The band gap and ionisation energy of 8 films that contain titanium were calculated with PBE+U by means of SIESTA. The values are reported in the table below. The crystal structures had been relaxed beforehand with PBE.

| crystal | crystal structure | film | band gap (eV) | ionisation energy (eV) |
|---|---|---|---|---|
| HfTiO4(100) | P2_1 | 9.9 Å | 2.625 | 7.168 |
| TiZnO3(010) | Pna2_1 | 10.2 Å | 2.920 | 6.584 |
| Sr2HfTiO6(100) | I4/m | 5.7 Å | 3.788 | 4.941 |
| Mg2Ti3O8(100) | C2/m | 9.7 Å | 3.495 | 6.016 |
| TiGe2O6(001) | C2 | 5.9 Å | 2.868 | 7.686 |
| ZrTiO4(100) | Pmn2_1 | 3.9 Å | 4.252 | 7.266 |
| SrTiO3(100) | I4/mcm | 5.6 Å | 3.405 | 5.102 |
| MgTiO3(100) | C2/m | 12.7 Å | 3.630 | 7.319 |

At one end of the range lies TiGe2O6(001), with an ionisation energy of 7.686 eV, and at the other end lies Sr2HfTiO6(100), with an ionisation energy of 4.941 eV. When the entries are compared, no systematic connection is found between the band gap and the ionisation energy.